The table below lists the change in volume per atom and maximum gap near the Fermi level of 11 palladium-doped crystals, all calculated with PBEsol in VASP.

| crystal | crystal structure | defect | change in volume (%) | max. gap near the Fermi level (eV) |
|---|---|---|---|---|
| TiGeO4 | Cmmm | Pd-doped, cell of 24 atoms | 1.30 | 0.857 |
| HfSn3O8 | Pmmm | Pd-doped, cell of 24 atoms | -1.81 | 0.792 |
| ZrHfTi2O8 | Imm2 | Pd-doped, cell of 36 atoms | 0.22 | 0.857 |
| Ba2CuClO2 | R-3m | Pd-doped, cell of 24 atoms | 0.45 | 2.068 |
| HfTiO4 | P-42_1m | Pd-doped, cell of 24 atoms | -1.77 | 0.768 |
| BaSi2 | Pnma | Pd-doped, cell of 24 atoms | -2.36 | 0.342 |
| Cs2PtC2 | P-3m1 | Pd-doped, cell of 30 atoms | 0.07 | 1.210 |
| LaAlO3 | R-3c | Pd-doped, cell of 40 atoms | 2.58 | 1.764 |
| Li2ZnCdP2 | R3m | Pd-doped, +2% biaxial strain in the (0001) plane, cell of 24 atoms | -0.50 | 0.398 |
| TiO2 | P4_2/mnm | Pd-doped, cell of 24 atoms | 0.38 | 0.628 |
| Rb2PtCl4 | P4/mmm | Pd-doped, cell of 28 atoms | 0.10 | 1.537 |

If you sort by maximum gap near the Fermi level, you will see the change in volume per atom climb along with it for most of the crystals, though not for every one. Take Pd-doped Cs2PtC2 (maximum gap near the Fermi level 1.210 eV, change in volume per atom 0.07 %) and Pd-doped TiO2 (maximum gap near the Fermi level 0.628 eV, change in volume per atom 0.38 %). The first has the larger maximum gap near the Fermi level, but its change in volume per atom is smaller, which goes against the trend. The 3 crystals that contain hafnium have a mean change in volume per atom of -1.12 %. The others average 0.25 %.